Density of states near the Fermi level, distance to the site's neighbours and change in volume per atom of point defects in crystals that contain nitrogen

The table lists the density of states near the Fermi level, distance to the site's neighbours and change in volume per atom of 14 point defects in crystals that contain nitrogen, which we calculate with PBEsol in Quantum ESPRESSO 7.5.

| crystal | crystal structure | defect | DOS within 0.4 eV of the Fermi level (states/eV per atom) | mean distance to neighbours (Å) | change in volume (%) |
|---|---|---|---|---|---|
| Ti2AlN | P6_3/mmc | In-doped, cell of 32 atoms | 0.448 | 2.92 | 1.09 |
| Zr4HfCN4 | R3m | 25% P | 0.322 | 2.61 | 9.46 |
| Hf2TiCN2 | P3m1 | Si-doped, cell of 24 atoms | 0.294 | 2.40 | 4.54 |
| Zr2TiN3 | P-3m1 | 8.33% F | 0.392 | 2.37 | 1.42 |
| TiN | rock salt | Se-doped, cell of 32 atoms | 0.415 | 2.36 | 5.20 |
| Zr6CN5 | Cmmm | 10% O | 0.315 | 2.34 | 0.05 |
| TaNbCN | P3m1 | 25% F | 0.386 | 2.32 | 1.64 |
| AlGa2InAs2N2 | Pmm2 | 25% Hg | 0.202 | 2.30 | 3.26 |
| YSc6N7 | R-3m | 4.76% O | 0.068 | 2.29 | −0.20 |
| Ba3N | P6_3/mcm | La-doped, cell of 24 atoms | 0.928 | 2.27 | −1.69 |
| NbW2CN2 | Amm2 | 25% O | 0.399 | 2.24 | 1.15 |
| Ta2NbN3 | Amm2 | 16.7% O | 0.282 | 2.24 | 0.46 |
| Zr3HfN4 | P-3m1 | 16.7% Ti | 0.274 | 2.19 | −2.51 |
| Al4PN3 | P3m1 | 8.33% C | 0.051 | 1.95 | −0.02 |

The change in volume per atom ranges from −2.51 % for Zr3HfN4 with 16.7% Ti to 9.46 % for Zr4HfCN4 with 25% P. The distance to the site's neighbours and the change in volume per atom follow a common tendency, with a larger distance to the site's neighbours generally going with a larger change in volume per atom. In-doped Ti2AlN departs from this trend: its distance to the site's neighbours is larger than that of Se-doped TiN (2.92 Å against 2.36 Å), yet its change in volume per atom is smaller (1.09 % against 5.20 %). The mean change in volume per atom is 3.83 % among the 3 crystals that contain hafnium and 1.12 % among the others.